# Calculated change in volume per atom and distance to the site's neighbours for point defects in crystals that contain titanium

We now look at 10 point defects in crystals that contain titanium. Their change in volume per atom and distance to the site's neighbours, as given below, come from PET-MAD-S 1.6 calculations carried out in UPET.

```
crystal    crystal structure                      defect  change in volume (%)  mean distance to neighbours (Å)
Ti3Sb                  Pm-3n                      25% Cd                 -0.29                            2.918
TiTaMo2              Heusler  Mg-doped, cell of 32 atoms                  0.04                            2.800
ZrHfTi2W8               P3m1                      25% Nb                  0.17                            3.136
Ti2In5                P4/mbm  Nb-doped, cell of 28 atoms                  0.19                            3.018
TiSi                    Cmmm                    12.5% Nb                  1.01                            2.779
HfTiSi4                 Amm2                    12.5% Ga                  1.15                            2.666
Ti6NbN7                 R-3m                     14.3% C                  1.21                            2.150
ZrHfTi4N6               C2/m                     16.7% C                  1.35                            2.192
Ti2P                   P-62m  Sb-doped, cell of 27 atoms                  2.97                            2.747
TiNbCN                   R3m                      25% Cl                  5.76                            2.422
```

There is a general tendency for the change in volume per atom to be smaller in crystals whose distance to the site's neighbours is larger. Compare ZrHfTi2W8 with 25% Nb with Ti3Sb with 25% Cd. Although the distance to the site's neighbours of ZrHfTi2W8 with 25% Nb (3.136 Å) is larger than that of Ti3Sb with 25% Cd (2.918 Å), the change in volume per atom of ZrHfTi2W8 with 25% Nb (0.17 %) is larger than that of Ti3Sb with 25% Cd (-0.29 %). For the distance to the site's neighbours, the two extremes are ZrHfTi2W8 with 25% Nb, at 3.136 Å, and Ti6NbN7 with 14.3% C, at 2.150 Å.